Listed below are the calculated change in volume per atom and distance to the site's neighbours of 10 sodium-doped crystals. All values come from PBEsol calculations carried out in Quantum ESPRESSO 7.5.

| crystal | crystal structure | defect | change in volume (%) | mean distance to neighbours (Å) |
|---|---|---|---|---|
| Ca2Si | Pnma | Na-doped, cell of 24 atoms | −1.490 | 3.0248 |
| CaLi2 | cubic Laves | Na-doped, cell of 24 atoms | −0.807 | 3.6284 |
| Zr | hcp | Na-doped, cell of 36 atoms | 0.070 | 3.1932 |
| LaCu2 | P6/mmm | Na-doped, cell of 36 atoms | −0.462 | 3.0818 |
| SrCd2As2 | P-3m1 | Na-doped, +1.2% biaxial strain in the (0001) plane, cell of 30 atoms | −0.066 | 3.1571 |
| KH | rock salt | Na-doped, cell of 32 atoms | −2.100 | 2.6255 |
| Mo | bcc | Na-doped, cell of 32 atoms | 0.274 | 2.7678 |
| HfMoN2 | P-6m2 | Na-doped, cell of 36 atoms | −0.520 | 2.3577 |
| LiNbO2 | P6_3/mmc | Na-doped, cell of 32 atoms | 2.297 | 2.2044 |
| LiIn2AgTe4 | I-4 | Na-doped, cell of 32 atoms | 2.013 | 2.9378 |

Of all crystals listed, Na-doped CaLi2 has the largest distance to the site's neighbours (3.6284 Å), while Na-doped LiNbO2 has the smallest (2.2044 Å). There is no clear tendency linking the distance to the site's neighbours to the change in volume per atom here.